For this exercise we computed the electron affinity and minimum direct gap of 14 films that contain magnesium with r2SCAN+rVV10, using the unnamed code, and collected the results in the following table.

```
crystal          crystal structure    film  electron affinity (eV)  minimum direct gap (eV)
MgCdS2(11-20)                 P3m1   8.1 Å                    3.63                      3.0
NaMgF3(001)                   Pnma   8.0 Å                    1.71                      6.7
MgNiO3(0001)                   R-3  18.0 Å                    6.53                      1.2
MgZn3O4(11-20)                P3m1   6.6 Å                    3.81                      2.2
MgZnO2(010)                 Pmc2_1   5.6 Å                    2.95                      2.4
MgO(001)                 rock salt  12.6 Å                    1.23                      4.2
Mg2ZnHgO4(010)                Amm2  12.0 Å                    4.83                      0.9
MgZn2Te3(11-20)               P3m1   8.9 Å                    3.13                      2.5
MgCN2(11-20)              P6_3/mmc   8.1 Å                    1.77                      3.6
Mg2AlAgS4(100)               I-42m  11.3 Å                    4.51                      2.1
MgZnTe2(110)                 I-42d  11.1 Å                    3.25                      2.6
BaMg2As2(11-20)              P-3m1  13.4 Å                    2.53                      1.7
Mg2ZnO3(010)                  Immm   8.6 Å                    2.06                      3.1
MgTiO3(0001)                   R-3   4.6 Å                    1.26                      3.9
```

The electron affinity ranges from 1.23 eV for MgO(001) up to 6.53 eV for MgNiO3(0001). As a rule, though not without exceptions, the crystals whose electron affinity is larger are those whose minimum direct gap is smaller. Not every pair follows the trend. Compare MgCdS2(11-20) and BaMg2As2(11-20): the electron affinity is 3.63 eV for MgCdS2(11-20) and 2.53 eV for BaMg2As2(11-20), while the minimum direct gap is 3.0 eV and 1.7 eV, so here the minimum direct gap is larger for the crystal whose electron affinity is larger.